### Elastic constant C11 and mean nearest-neighbour distance for a set of crystals of space group Pm-3n

Below are 20 crystals of space group Pm-3n. Their elastic constant C11 and mean nearest-neighbour distance come from PET-OMat-S calculations run in UPET.

```
crystal  C11 (GPa)  mean nearest-neighbour distance (Å)
Cr3Si       436.17                                2.323
Mn3Ga       341.87                                2.332
V3Cu        318.88                                2.421
Mo3Si       482.99                                2.524
OsRe3       581.64                                2.545
Mo3Ge       385.92                                2.551
AlMo3       342.80                                2.553
PtMo3       398.29                                2.576
AgMo3       340.33                                2.596
Ti3Ge       192.35                                2.597
MoGe3       227.54                                2.602
Nb3Co       372.20                                2.621
TiGe3       156.36                                2.655
LiTa3       262.72                                2.657
NbGe3       216.15                                2.659
Nb3Ge       255.97                                2.662
Ta3Ge       274.21                                2.668
Nb3Sb       237.01                                2.738
Nb3Bi       215.64                                2.778
In3Au        75.70                                2.993
```

Sorting by mean nearest-neighbour distance roughly sorts by elastic constant C11 as well, but in the opposite direction. Ta3Ge and Ti3Ge go the other way. Although the mean nearest-neighbour distance of Ta3Ge is larger (2.668 Å versus 2.597 Å), its elastic constant C11 of 274.21 GPa is higher than the 192.35 GPa found for Ti3Ge. No crystal here has a mean nearest-neighbour distance above that of In3Au, which is 2.993 Å, and none has one below that of Cr3Si, which is 2.323 Å.